## Table of formation energy and minimum direct gap, crystals of space group C2/m

This table holds calculated formation energy and minimum direct gap for 20 crystals of space group C2/m. The method was r2SCAN, and the program was VASP 6.6.1. Mean atomic mass comes from the formula, not from the calculations.

```
crystal     formation energy (eV/atom)  mean atomic mass (u)  minimum direct gap (eV)
YAl2GaN4                       -1.1376                    34                    2.443
PbSbS2Br                       -0.6244                    95                    1.588
ZrHfSn2S8                      -1.0944                    64                    0.748
ScInCu2O4                      -1.9675                    44                    1.584
Si7Ge                           0.0052                    34                    0.828
Li2ScAsS4                      -1.3365                    33                    2.089
LiN3                           -0.2215                    12                    4.558
Cd4PbSe5                       -0.6568                   105                    1.323
TaCd2N3                        -0.2987                    75                    1.553
GeSn4PbTe6                     -0.2491                   127                    0.350
HfSi3O8                        -3.0254                    33                    4.120
Li2LaAlO4                      -2.7149                    30                    3.671
ZnGe2O3                        -1.2506                    43                    2.542
Al4GeO8                        -3.0164                    24                    4.825
LaScAu2O4                      -2.3857                    80                    2.721
Hf2Zn2GeO8                     -2.5849                    53                    3.341
Zn2GePb2O8                     -1.2647                    57                    0.880
ScAl5N6                        -1.5660                    22                    3.767
Sc2O3                          -3.8097                    28                    4.471
Ta8Ag2O21                      -2.8104                    64                    2.636
```

In most cases, where the mean atomic mass is higher, the minimum direct gap is smaller. Compare LaScAu2O4 and Si7Ge. LaScAu2O4 has the higher mean atomic mass, 80 u against 34 u. Its minimum direct gap, 2.721 eV, is still larger than the 0.828 eV of Si7Ge. The same break in the trend appears for Hf2Zn2GeO8 and Li2ScAsS4. The mean atomic mass of Hf2Zn2GeO8 (53 u) is higher than that of Li2ScAsS4 (33 u). Even so, the minimum direct gap of Hf2Zn2GeO8 (3.341 eV) is larger than that of Li2ScAsS4 (2.089 eV). Split the table by whether the crystals contain lead. The 4 that do have a mean minimum direct gap of 1.035 eV. The others have 2.869 eV. Top of the range in minimum direct gap: Al4GeO8, 4.825 eV. Bottom: GeSn4PbTe6, 0.350 eV.